### Comparing maximum atomic spin moment and distance to the site's neighbours in point defects in crystals that contain silicon

Here we have 10 point defects in crystals that contain silicon, and for each one the table lists the maximum atomic spin moment and distance to the site's neighbours, all calculated with PBE in Quantum ESPRESSO.

```
crystal    crystal structure                      defect  max. spin moment of an atom (μB)  mean distance to neighbours (Å)
LuYSi2O7                  C2                     14.3% N                              0.49                            1.712
Si2GeN4                   Pm   C-doped, cell of 28 atoms                              0.40                            1.851
CoMoSi          half-Heusler                      25% Ru                              0.00                            2.490
Si3N4                   P31c   C-doped, cell of 28 atoms                              0.39                            1.822
TaInSi2O8              I-4m2  Ti-doped, cell of 48 atoms                              0.67                            2.175
Y2SiGeO7                  Cm  Cl-doped, cell of 33 atoms                              0.13                            2.547
Si3Ge3N8                  Pm   C-doped, cell of 28 atoms                              0.40                            1.853
Si2GeO6                   C2  Bi-doped, cell of 36 atoms                              0.15                            2.109
Hf3Si3N8                  R3   C-doped, cell of 28 atoms                              0.32                            1.920
HfSi2SnO8              I-4m2  Sb-doped, cell of 48 atoms                              0.18                            2.259
```

There's a trend here: go to a larger maximum atomic spin moment and the distance to the site's neighbours tends to be smaller. Not every pair fits. With 0.67 μB, Ti-doped TaInSi2O8 has a larger maximum atomic spin moment than C-doped Si3N4 (0.39 μB), and still its distance to the site's neighbours of 2.175 Å is larger than that of C-doped Si3N4, 1.822 Å. Averaging the distance to the site's neighbours over the 4 crystals that contain nitrogen gives 1.861 Å. Over the others it gives 2.215 Å. If we look down the distance to the site's neighbours column, Cl-doped Y2SiGeO7 has the largest distance to the site's neighbours, 2.547 Å, while LuYSi2O7 with 14.3% N has the smallest distance to the site's neighbours, 1.712 Å.